I calculated the maximum atomic spin moment and gap between filled and empty levels of 12 point defects in crystals that contain manganese with r2SCAN in GPAW. The results are in the table.

```
crystal,crystal structure,defect,max. spin moment of an atom (μB),gap between filled and empty levels (eV)
MnCO3,R-3c,"Mn vacancy, cell of 39 atoms",4.5,0.00
MnH4Cl2O2,C2/m,"S-doped, cell of 36 atoms",4.4,0.29
MnNiF6,R-3,"Mn-on-Ni antisite, cell of 32 atoms",4.1,0.34
MnAgPO4,P-1,"Si-doped, cell of 28 atoms",4.4,0.00
MnF2,P4_2/mnm,"Ga-doped, cell of 24 atoms",4.5,0.17
MnWO4,P2/c,"W vacancy, cell of 23 atoms",3.7,0.37
MnS,R-3m,"Ga-doped, cell of 28 atoms",4.2,0.52
Rb2MnF4,I4/mmm,"Bi-doped, cell of 28 atoms",4.5,1.34
MnAl2O4,spinel,"Fe-doped, cell of 28 atoms",4.4,0.62
MnBi2Te4,–,"12.5% Sn, sheet",4.3,0.00
Na14Mn2O9,P-3,"O vacancy (site 2 of 3), cell of 24 atoms",4.2,0.41
MnO,R-3m,"O vacancy, cell of 27 atoms",4.4,1.32
```

Sorting by maximum atomic spin moment does not sort the gap between filled and empty levels in any recognizable way.